### Calculated values of minimum direct gap, density and volume per atom for crystals of space group Fm-3m

I ran RPBE calculations in VASP for 6 crystals of space group Fm-3m, and the table gives the minimum direct gap, density and volume per atom that came out of them. The mean atomic mass is not a result of the calculations. It follows from the formula.

| crystal | minimum direct gap (eV) | density (g/cm³) | volume per atom (Å³) | mean atomic mass (u) |
|---|---|---|---|---|
| SrTi2PbO6 | 1.836 | 6.4 | 12.67 | 49 |
| SrMgTi2O6 | 1.866 | 4.2 | 12.10 | 30 |
| SrCaTi2O6 | 1.792 | 4.3 | 12.33 | 32 |
| BaSrTi2O6 | 1.730 | 5.3 | 13.00 | 42 |
| Ba2YNbO6 | 2.879 | 5.8 | 15.94 | 55 |
| Ba2TaAlO6 | 3.530 | 7.2 | 13.39 | 58 |

A higher mean atomic mass usually goes with a larger volume per atom here. Compare SrTi2PbO6 with BaSrTi2O6. Although SrTi2PbO6 has the higher mean atomic mass, 49 u against 42 u, its volume per atom of 12.67 Å³ is smaller than that of BaSrTi2O6, 13.00 Å³. Measured volumes are usually a little smaller than those from RPBE, so the densities here are likely slightly too low.